## A survey of density, lattice thermal conductivity at 300 K and maximum zone-centre phonon frequency without LO shift in crystals that contain arsenic

Using UPET with PET-MAD-S 1.6+D3(BJ), the density, lattice thermal conductivity at 300 K and maximum zone-centre phonon frequency without LO shift were calculated for 12 crystals that contain arsenic, and the results are gathered in the table.

| crystal | structure | density (g/cm³) | lattice thermal conductivity at 300 K (W/(m K)) | max. phonon at Γ, no LO shift (cm⁻¹) |
|---|---|---|---|---|
| InAs | zinc blende | 5.6 | 25.3 | 210.9 |
| AsTeI | P3m1 | 5.7 | 4.2 | 215.1 |
| In6As5P | P3m1 | 5.5 | 21.0 | 312.7 |
| AlInAs2 | P-4m2 | 4.8 | 24.9 | 353.2 |
| AlAs | zinc blende | 3.7 | 90.8 | 359.2 |
| Ga6As5P | P3m1 | 5.2 | 29.9 | 361.0 |
| AlGa4As5 | R3m | 5.0 | 31.8 | 381.0 |
| GaAsS4 | I-4 | 3.2 | 5.8 | 408.7 |
| InAsS4 | I-4 | 3.5 | 2.9 | 415.2 |
| AsP5 | Cm | 3.1 | 19.2 | 434.7 |
| Al6As5P | P3m1 | 3.5 | 61.3 | 447.3 |
| CaAlAsO | P6_3mc | 3.6 | 9.8 | 808.4 |

- The highest lattice thermal conductivity at 300 K in the table belongs to AlAs (90.8 W/(m K)), and the lowest to InAsS4 (2.9 W/(m K)).
- The density does not follow the lattice thermal conductivity at 300 K in any clear way across this set.
- The 5 crystals that contain aluminium have a mean lattice thermal conductivity at 300 K of 43.7 W/(m K), compared with 15.5 W/(m K) for the rest.